### Sulfur vacancies: outward shift of the neighbours, maximum shift of a host atom, defect formation energy and gap between filled and empty levels

Calculated quantities: outward shift of the neighbours, maximum shift of a host atom, defect formation energy and gap between filled and empty levels. Set: 8 sulfur vacancies. Method: PBE+D3(BJ). Program: GPAW.

| crystal | crystal structure | defect | mean outward shift of neighbours (Å) | max. shift of a host atom (Å) | defect formation energy (eV) | gap between filled and empty levels (eV) |
|---|---|---|---|---|---|---|
| HfSeS | P3m1 | S vacancy (site 1 of 4), cell of 35 atoms | 0.3 | 0.4 | 4.1 | 0.000 |
| TiSnS4 | P-3m1 | S vacancy (next to 3 Ti), cell of 23 atoms | 0.3 | 0.3 | 2.6 | 0.000 |
| TiSn2Se2S4 | P-3m1 | S vacancy (next to 3 Sn), cell of 35 atoms | 0.0 | 0.2 | 2.0 | 0.000 |
| Ga4TeSeS2 | P3m1 | S vacancy (site 1 of 2), cell of 31 atoms | -0.1 | 0.1 | 3.4 | 0.000 |
| Mo2SeS3 | Pmn2_1 | S vacancy (site 3 of 3), cell of 23 atoms | 0.0 | 0.1 | 3.4 | 0.116 |
| W4SeS7 | P3m1 | S vacancy (site 1 of 7), cell of 47 atoms | 0.0 | 0.0 | 3.6 | 0.043 |
| Mo4SeS7 | Pm | S vacancy (site 5 of 7), cell of 23 atoms | 0.0 | 0.0 | 3.4 | 0.167 |
| WMoS4 | P-6m2 | S vacancy (next to 3 Mo), cell of 23 atoms | 0.0 | 0.0 | 3.3 | 0.148 |

The 3 crystals that contain molybdenum have a mean maximum shift of a host atom of 0.0 Å. The others have a mean of 0.2 Å. Maximum shift of a host atom and gap between filled and empty levels tend to move in opposite directions in this table. The S vacancy in Mo2SeS3 and the S vacancy in W4SeS7 deviate from this tendency. The S vacancy in Mo2SeS3 has the larger maximum shift of a host atom of the two (0.1 Å against 0.0 Å), yet its gap between filled and empty levels is larger than that of the S vacancy in W4SeS7 (0.116 eV against 0.043 eV). All defects are treated as neutral, with energies given for exchange of atoms with the pure elements.